The table holds the density and mean nearest-neighbour distance of 10 crystals that contain indium. All values are my own calculations with LDA, run in the unnamed plane-wave code.

<table>
<tr><th>crystal</th><th>structure</th><th>density (g/cm³)</th><th>mean nearest-neighbour distance (Å)</th></tr>
<tr><td>InSb</td><td>zinc blende</td><td>5.855</td><td>2.7931</td></tr>
<tr><td>Ga2In2As3F3</td><td>R3</td><td>4.986</td><td>2.2674</td></tr>
<tr><td>InP</td><td>zinc blende</td><td>4.896</td><td>2.5229</td></tr>
<tr><td>Ga3InAs4</td><td>P-43m</td><td>5.566</td><td>2.4577</td></tr>
<tr><td>Al3GaIn2As6</td><td>C2/m</td><td>5.918</td><td>2.6177</td></tr>
<tr><td>InAs</td><td>zinc blende</td><td>5.755</td><td>2.6100</td></tr>
<tr><td>Ga2In2Se3S</td><td>P3m1</td><td>5.326</td><td>2.5023</td></tr>
<tr><td>Sc3InN4</td><td>Pmmm</td><td>5.660</td><td>2.2155</td></tr>
<tr><td>GaInSbAs</td><td>R3m</td><td>5.714</td><td>2.5812</td></tr>
<tr><td>Ga3InSbP3</td><td>Pmm2</td><td>4.935</td><td>2.4112</td></tr>
</table>

The highest density here belongs to Al3GaIn2As6, at 5.918 g/cm³. At the other end is InP, with 4.896 g/cm³. On the whole, the density is higher where the mean nearest-neighbour distance is larger.

Compare InP with Sc3InN4: the first has the larger mean nearest-neighbour distance (2.5229 Å against 2.2155 Å) and still the lower density (4.896 g/cm³ against 5.660 g/cm³). Along InP 4.896 g/cm³, InAs 5.755 g/cm³, InSb 5.855 g/cm³, each step down the group raises the density.